For 7 crystals that contain magnesium, density and mean nearest-neighbour distance were computed using vdW-DF-cx in VASP, and the results are collected below. The column for mean atomic mass is taken from the formula of each crystal.

| crystal | structure | mean atomic mass (u) | density (g/cm³) | mean nearest-neighbour distance (Å) |
|---|---|---|---|---|
| Lu2MgTa | Heusler | 138.8 | 10.3 | 3.07 |
| Lu2MgIn | Heusler | 122.3 | 8.5 | 3.15 |
| MgAu | CsCl type | 110.6 | 10.5 | 2.83 |
| MgTe | wurtzite | 76.0 | 3.7 | 2.80 |
| MgSe | wurtzite | 51.6 | 3.2 | 2.58 |
| Mg6SiGeSn | Imm2 | 40.6 | 2.9 | 2.78 |
| MgS | wurtzite | 28.2 | 2.1 | 2.45 |

Sorting by mean atomic mass puts the crystals roughly, but not strictly, in order of rising density. Lu2MgTa and MgAu go against this: Lu2MgTa has the higher mean atomic mass (138.8 u against 110.6 u), yet its density is lower, 10.3 g/cm³ against 10.5 g/cm³. Each step down the group increases the density, as the series shows: MgS 2.1 g/cm³, MgSe 3.2 g/cm³, MgTe 3.7 g/cm³.